Point defects in crystals that contain silicon and their computed defect formation energy and maximum gap near the Fermi level

We calculated defect formation energy and maximum gap near the Fermi level for 9 point defects in crystals that contain silicon. The method was PBEsol, and the program was GPAW 26.7.0.

| crystal | crystal structure | defect | defect formation energy (eV) | max. gap near the Fermi level (eV) |
|---|---|---|---|---|
| SiGe3 | R3m | Ge-on-Si antisite, cell of 28 atoms | 0.0 | 0.3 |
| Si3GeSn2N8 | Pm | Ge-on-Si antisite (site 3 of 3), cell of 28 atoms | 2.2 | 1.9 |
| SiGe4Sn | C2 | Li interstitial, cell of 25 atoms | 0.1 | 0.2 |
| Si5SnC6 | Pm | Si vacancy (site 3 of 5), cell of 23 atoms | 6.6 | 0.4 |
| SiGe5N8 | Pm | Si-on-Ge antisite (site 2 of 5), cell of 28 atoms | −2.4 | 2.4 |
| Si7Ge | Amm2 | Li interstitial, cell of 33 atoms | 0.1 | 0.4 |
| TiSiO4 | Cmmm | Ti-on-Si antisite, cell of 24 atoms | −0.8 | 1.4 |
| SiO2 | C2/c | O interstitial, cell of 37 atoms | 2.0 | 4.4 |
| Mg2SiSnN4 | I-4 | Si-on-Mg antisite (site 1 of 2), cell of 32 atoms | 3.9 | 1.7 |

Knowing the maximum gap near the Fermi level of a crystal here says little about its defect formation energy.